We report calculated elastic constant C44 and mean nearest-neighbour distance for 14 crystals of space group R3m. Calculations used PBE in VASP 6.6.1.

| crystal | C44 (GPa) | mean nearest-neighbour distance (Å) |
|---|---|---|
| SnPbTeS | 3.26 | 3.02 |
| Mg2AsBr | 6.61 | 2.58 |
| GeSe | 27.45 | 2.67 |
| ScAlO3 | 121.39 | 1.93 |
| B4P3N | 146.04 | 1.82 |
| AlGa3InSb5 | 23.12 | 2.71 |
| MnCdTe2 | 10.92 | 2.77 |
| AlIn4As4P | 25.09 | 2.59 |
| MgGeSeS | 25.68 | 2.68 |
| Al3Ga2SbAs4 | 32.82 | 2.50 |
| MgZnSe2 | 16.77 | 2.51 |
| Ge4Te3S | 27.83 | 2.67 |
| MgZn4Te5 | 16.23 | 2.69 |
| Al4GaSb2As3 | 30.51 | 2.53 |

The highest elastic constant C44 is found for B4P3N, the lowest elastic constant C44 for SnPbTeS. The data show a general trend of mean nearest-neighbour distance falling with increasing elastic constant C44. Compared with MgZnSe2, Ge4Te3S has a higher elastic constant C44 (27.83 GPa against 16.77 GPa), while its mean nearest-neighbour distance is larger (2.67 Å against 2.51 Å).